Calculations with PET-OMat-S in UPET 0.3.1 gave the elastic constant C44, elastic constant C11 and bulk modulus of 15 crystals of two elements, which are listed here.

| crystal | structure | C44 (GPa) | C11 (GPa) | bulk modulus (GPa) |
|---|---|---|---|---|
| In2Au | antifluorite | 25.95 | 74.91 | 49.20 |
| Pt2Bi3 | P6_3/mmc | 23.37 | 113.63 | 89.19 |
| Ti3Zn5 | P4/mmm | 84.90 | 132.01 | 97.95 |
| HfAg3 | P6_3/mmc | 29.89 | 137.90 | 104.42 |
| VAu7 | Fm-3m | 22.94 | 144.44 | 131.47 |
| Hf4Sn3 | P6/mmm | 42.71 | 155.95 | 107.56 |
| CoGe | CsCl type | 19.09 | 175.65 | 146.00 |
| Cu7Pd | Fm-3m | 74.00 | 177.88 | 141.35 |
| CaPt2 | cubic Laves | 61.58 | 181.59 | 126.10 |
| LuRu | CsCl type | 35.41 | 205.86 | 123.31 |
| Pd3Ge | Cu3Au type | 73.76 | 222.08 | 169.38 |
| AlPd3 | I4/mcm | 53.23 | 250.78 | 156.33 |
| TaCo7 | P4/mmm | 143.14 | 280.40 | 190.06 |
| VCr | CsCl type | 19.64 | 342.49 | 206.48 |
| WB | I4_1/amd | 181.48 | 531.23 | 335.48 |

The elastic constant C11 and the bulk modulus generally rise together across the table. The tendency does not hold for LuRu and CoGe. Although LuRu has the higher elastic constant C11, 205.86 GPa compared with 175.65 GPa, its bulk modulus of 123.31 GPa is lower than the 146.00 GPa of CoGe.